**Mean nearest-neighbour distance and elastic constant C44 for crystals that contain indium**

This table holds calculated mean nearest-neighbour distance and elastic constant C44 for 16 crystals that contain indium. The method is PET-MAD-S 1.6, and the program is UPET.

\begin{tabular}{lrrr}
\hline
crystal & structure & mean nearest-neighbour distance (Å) & C44 (GPa) \\
\hline
NaIn3 & Cu3Au type & 3.287 & 15.9 \\
GaInBi2 & R-3m & 3.012 & 29.1 \\
LiIn2Ag2 & R-3m & 2.816 & 11.2 \\
In5Sb4As & I-4m2 & 2.780 & 29.7 \\
GaIn2Sb3 & P3m1 & 2.743 & 21.0 \\
In5Sb3As2 & R3m & 2.715 & 18.9 \\
InIrAs & half-Heusler & 2.674 & 12.6 \\
Al2InBSb4 & R3m & 2.545 & 23.7 \\
InSiP & R3m & 2.420 & 31.7 \\
Al2InAsP4 & P3m1 & 2.384 & 30.4 \\
Y2ScInN4 & R-3m & 2.349 & 89.4 \\
Al3In3Sb4N2 & P3m1 & 2.348 & 21.0 \\
YSc2In2N5 & R3m & 2.298 & 89.7 \\
Al2In4As3N3 & P3m1 & 2.213 & 30.2 \\
Sc3AlInN5 & R3m & 2.201 & 124.2 \\
AlGaIn4N6 & P3m1 & 2.031 & 57.2 \\
\hline
\end{tabular}

The mean nearest-neighbour distance is mostly smaller where the elastic constant C44 is higher. GaInBi2 and InIrAs break the pattern. The elastic constant C44 of GaInBi2 is higher (29.1 GPa against 12.6 GPa), but its mean nearest-neighbour distance is larger (3.012 Å against 2.674 Å).

In5Sb4As and Al2In4As3N3 have nearly the same elastic constant C44 (29.7 GPa and 30.2 GPa) but clearly different mean nearest-neighbour distances (2.780 Å and 2.213 Å). Mean nearest-neighbour distance ranges from 2.031 Å for AlGaIn4N6 to 3.287 Å for NaIn3.